Crystals of four elements and their effective electron mass and effective hole mass

Listed here are 10 crystals of four elements together with their effective electron mass and effective hole mass, each value having been calculated at the PBEsol level in SIESTA 5.4.2. The crystal structures used in these calculations had previously been relaxed with r2SCAN.

| crystal | structure | electron mass (mₑ) | hole mass (mₑ) |
|---|---|---|---|
| Ca4BiAsO | Cmcm | 0.23 | 0.2 |
| Ba2TaAsO6 | Fm-3m | 0.61 | 0.3 |
| BaMg2AsP | P4mm | 0.32 | 0.5 |
| YSc2Ga2N5 | R3m | 0.28 | 0.5 |
| Al6Sb4AsP | Pm | 0.17 | 0.2 |
| La2AlBiO6 | C2/m | 1.19 | 2.0 |
| Sr2ScTaO6 | P4/mmm | 0.42 | 1.5 |
| Y2ScAlO6 | P-6m2 | 0.89 | 1.4 |
| ZrSiGe2O6 | Pmm2 | 0.38 | 0.6 |
| AlGa3TlP5 | R3m | 0.09 | 0.2 |

As a rule, those crystals whose effective hole mass is larger also have an effective electron mass that is larger. Not every crystal fits. ZrSiGe2O6 has a larger effective hole mass than Ba2TaAsO6 (0.6 mₑ against 0.3 mₑ), but a smaller effective electron mass (0.38 mₑ against 0.61 mₑ). Averaged over the 6 crystals that contain oxygen, the effective electron mass is 0.62 mₑ. For the remaining crystals the average is 0.22 mₑ.